This table brings together 15 films with (0001) faces that contain cobalt and reports their density of states near the Fermi level and net spin moment per atom, which we compute with PBE in FLEUR.

| crystal | crystal structure | film | DOS within 0.2 eV of the Fermi level (states/eV per atom) | net moment per atom (μB) |
|---|---|---|---|---|
| MgCoCu(0001) | – | 13 Å, Mg at the surface | 0.709 | 0.49 |
| FeCoPt(0001) | – | 12 Å, Pt at the surface | 0.789 | 1.56 |
| Fe3Co2(0001) | R-3m | 12.3 Å | 0.792 | 2.28 |
| CoCuAg(0001) | – | 13 Å, Ag at the surface | 0.815 | 0.55 |
| FeCoPd(0001) | – | 12 Å, Pd at the surface | 0.828 | 1.56 |
| Fe3CoPt(0001) | – | 8 Å, Pt at the surface | 0.851 | 2.10 |
| CoCu2(0001) | – | 13 Å, Cu at the surface | 0.857 | 0.53 |
| Fe3CoNi(0001) | – | 8 Å, Ni at the surface | 0.867 | 2.10 |
| Co(0001) | P6_3/mmc | 18.2 Å | 0.884 | 1.65 |
| CoCuAu(0001) | – | 13 Å, Au at the surface | 0.936 | 0.56 |
| Fe3CoPd(0001) | – | 8 Å, Pd at the surface | 0.970 | 2.06 |
| Co5Pd2(0001) | – | 14 Å, Pd at the surface | 1.032 | 1.28 |
| Co5Rh2(0001) | – | 14 Å, Rh at the surface | 1.058 | 1.36 |
| Fe2Co5(0001) | – | 14 Å, Fe at the surface | 1.189 | 1.92 |
| FeCo2(0001) | – | 12 Å, Co at the surface | 1.254 | 1.94 |

Across the table, the density of states near the Fermi level and the net spin moment per atom appear unrelated.